Calculated gap between filled and empty levels and defect formation energy of point defects in crystals that contain sulfur

Using VASP with PBE, gap between filled and empty levels and defect formation energy were computed for 15 point defects in crystals that contain sulfur, and these values make up the table below.

<table>
<tr><th>crystal</th><th>crystal structure</th><th>defect</th><th>gap between filled and empty levels (eV)</th><th>defect formation energy (eV)</th></tr>
<tr><td>GaInS2</td><td>–</td><td>Ga-on-In antisite, sheet, cell of 36 atoms</td><td>1.760</td><td>-0.379</td></tr>
<tr><td>MgCdSeS</td><td>R3m</td><td>S vacancy, cell of 27 atoms</td><td>1.653</td><td>2.996</td></tr>
<tr><td>Zn4SeS3</td><td>P3m1</td><td>S-on-Se antisite, cell of 32 atoms</td><td>1.606</td><td>-0.271</td></tr>
<tr><td>SnS2</td><td>I-42d</td><td>Sn vacancy, cell of 29 atoms</td><td>1.437</td><td>2.222</td></tr>
<tr><td>CdPbSeS</td><td>R3m</td><td>Se vacancy, cell of 27 atoms</td><td>0.515</td><td>1.936</td></tr>
<tr><td>HfSn2Se2S4</td><td>–</td><td>Sn vacancy (next to 3 S and 3 Se), sheet, cell of 26 atoms</td><td>0.493</td><td>2.269</td></tr>
<tr><td>Bi2Sb2Te4SeS</td><td>–</td><td>Te vacancy (site 4 of 4), sheet, cell of 19 atoms</td><td>0.315</td><td>1.216</td></tr>
<tr><td>Zr2HfSnS8</td><td>C2/m</td><td>Zr vacancy, cell of 23 atoms</td><td>0.309</td><td>6.343</td></tr>
<tr><td>Ge3TeSeS</td><td>Cm</td><td>Te interstitial, −1.5% biaxial strain in the (11-20) plane, cell of 25 atoms</td><td>0.226</td><td>2.294</td></tr>
<tr><td>AlGaS3</td><td>C2/m</td><td>S-on-Al antisite, cell of 30 atoms</td><td>0.202</td><td>4.823</td></tr>
<tr><td>Sn4Te2SeS</td><td>P2/m</td><td>S-on-Se antisite, −1.5% biaxial strain in the (001) plane, cell of 32 atoms</td><td>0.000</td><td>0.078</td></tr>
<tr><td>Ge2Sn2Se3S</td><td>R3m</td><td>Sn-on-S antisite, cell of 32 atoms</td><td>0.000</td><td>1.984</td></tr>
<tr><td>KScTeS</td><td>R3m</td><td>K vacancy, cell of 27 atoms</td><td>0.000</td><td>1.789</td></tr>
<tr><td>Y2Te2S</td><td>–</td><td>Y vacancy, sheet, cell of 34 atoms</td><td>0.000</td><td>4.580</td></tr>
<tr><td>TaCu3S4</td><td>P-43m</td><td>S-on-Cu antisite, cell of 32 atoms</td><td>0.000</td><td>1.635</td></tr>
</table>

For this set, knowing gap between filled and empty levels tells us little about defect formation energy. The 5 crystals that contain tellurium have a mean gap between filled and empty levels of 0.108 eV. The others average 0.797 eV. For the Te vacancy in Bi2Sb2Te4SeS the gap between filled and empty levels is 0.315 eV, for the Zr vacancy in Zr2HfSnS8 it is 0.309 eV, nearly equal. Their defect formation energy, however, is 1.216 eV and 6.343 eV respectively. All defects here are neutral. Their energies refer to atoms exchanged with the pure elements.